r2SCAN calculations in the unnamed plane-wave code supply the minimum direct gap and lattice parameter a for the 8 crystals with the half-Heusler structure that contain tin of this table.

```
crystal  minimum direct gap (eV)  a (Å)
CePdSn                       0.2  6.689
ThNiSn                       0.5  6.561
ThPdSn                       0.7  6.779
ThPtSn                       0.9  6.797
ScAuSn                       1.5  6.465
TiPtSn                       1.7  6.188
ZrPtSn                       1.9  6.378
HfPtSn                       2.2  6.345
```

In most cases, a crystal with a larger minimum direct gap has a smaller lattice parameter a. Compared with CePdSn, ThPtSn has the larger minimum direct gap (0.9 eV against 0.2 eV) and still the larger lattice parameter a (6.797 Å against 6.689 Å). HfPtSn has the largest minimum direct gap in the table (2.2 eV). The smallest belongs to CePdSn (0.2 eV). Averaged over the 4 crystals that contain platinum, the minimum direct gap is 1.7 eV, against 0.7 eV for the rest. In the series TiPtSn 1.7 eV, ZrPtSn 1.9 eV, HfPtSn 2.2 eV, one element moves down its group and the minimum direct gap rises at each step.